**Table of maximum shift of a host atom, defect formation energy and outward shift of the neighbours for sulfur vacancies**

This section reports maximum shift of a host atom, defect formation energy and outward shift of the neighbours of 8 sulfur vacancies, computed with MACE-MPA-0 in MACE 0.3.16.

| crystal | crystal structure | defect | max. shift of a host atom (Å) | defect formation energy (eV) | mean outward shift of neighbours (Å) |
|---|---|---|---|---|---|
| Ti2SeS | Imm2 | S vacancy, cell of 31 atoms | 0.10 | 3.88 | 0.073 |
| NbW2S6 | – | S vacancy (next to 2 Nb and 1 W), sheet, cell of 26 atoms | 0.14 | 2.67 | 0.085 |
| Pb4Se3S | P4/mmm | S vacancy, cell of 31 atoms | 0.14 | 2.00 | 0.094 |
| SnPb3S4 | P4/mmm | S vacancy (next to 5 Pb and 1 Sn), cell of 31 atoms | 0.31 | 1.88 | −0.007 |
| AlGaS3 | C2/m | S vacancy (next to 1 Al and 2 Ga), cell of 29 atoms | 0.51 | 1.85 | −0.155 |
| Bi2S2O | – | S vacancy (1-fold site), sheet, cell of 19 atoms | 0.91 | 1.48 | −0.909 |
| Sn4Te2SeS | P2/m | S vacancy, −1.5% biaxial strain in the (001) plane, cell of 31 atoms | 0.14 | 1.47 | 0.003 |
| Tl2SnAs2S6 | P-3 | S vacancy, cell of 32 atoms | 0.33 | 1.02 | −0.198 |

The largest maximum shift of a host atom in the table belongs to the S vacancy in Bi2S2O (0.91 Å), the smallest to the S vacancy in Ti2SeS (0.10 Å). The maximum shift of a host atom and the outward shift of the neighbours broadly move in opposite directions: a larger maximum shift of a host atom usually comes with a smaller outward shift of the neighbours. The S vacancy in Pb4Se3S and the S vacancy in Ti2SeS do not follow this tendency. The S vacancy in Pb4Se3S has the larger maximum shift of a host atom (0.14 Å against 0.10 Å), but its outward shift of the neighbours (0.094 Å) is larger than that of the S vacancy in Ti2SeS (0.073 Å). The mean maximum shift of a host atom is 0.13 Å over the 3 crystals that contain selenium and 0.44 Å over all other entries. All defects are treated as neutral, with energies for atoms exchanged with the pure elements.